# Formation energy, mean nearest-neighbour distance and density computed for crystals of three elements

For 11 crystals of three elements, the formation energy, mean nearest-neighbour distance and density were calculated at the rev-vdW-DF2 level using VASP 6.6.1. The results are collected in the following table. The mean atomic mass follows from the formula alone and is not computed.

\begin{tabular}{lrrrr}
\hline
crystal & formation energy (eV/atom) & mean nearest-neighbour distance (Å) & mean atomic mass (u) & density (g/cm³) \\
\hline
W4Te7Se (Cm) & -0.105 & 2.69 & 142.29 & 9.49 \\
NbW3S8 (Pmm2) & -1.025 & 2.42 & 75.08 & 6.85 \\
NiPdSi2 (Pmc2\_1) & -0.505 & 2.34 & 55.32 & 6.81 \\
Zr3WSe8 (Pmm2) & -0.988 & 2.65 & 90.77 & 6.33 \\
Mo2TeS3 (P-6m2) & -0.784 & 2.50 & 69.28 & 5.90 \\
Ti2Te2C (I4/mmm) & -0.482 & 2.38 & 72.59 & 5.40 \\
GaIn7Se8 (Cm) & -0.486 & 2.64 & 94.08 & 5.34 \\
Co2Br5Cl (Amm2) & -0.643 & 2.34 & 69.10 & 4.67 \\
InPN2 (Pmmn) & 0.267 & 1.78 & 43.45 & 4.56 \\
Ga2PF (R3m) & -0.998 & 2.31 & 47.35 & 4.29 \\
AlHO2 (Cmc2\_1) & -2.475 & 1.45 & 15.00 & 3.09 \\
\hline
\end{tabular}

The mean nearest-neighbour distance is largest for W4Te7Se and smallest for AlHO2, at 2.69 Å and 1.45 Å respectively. A larger mean nearest-neighbour distance mostly goes with a higher mean atomic mass in this table. An exception: Zr3WSe8 has a larger mean nearest-neighbour distance than GaIn7Se8 (2.65 Å and 2.64 Å), but the mean atomic mass of Zr3WSe8, 90.77 u, is lower than that of GaIn7Se8, 94.08 u. W4Te7Se and Zr3WSe8 have nearly the same mean nearest-neighbour distance, 2.69 Å and 2.65 Å, but clearly different mean atomic masses: 142.29 u and 90.77 u.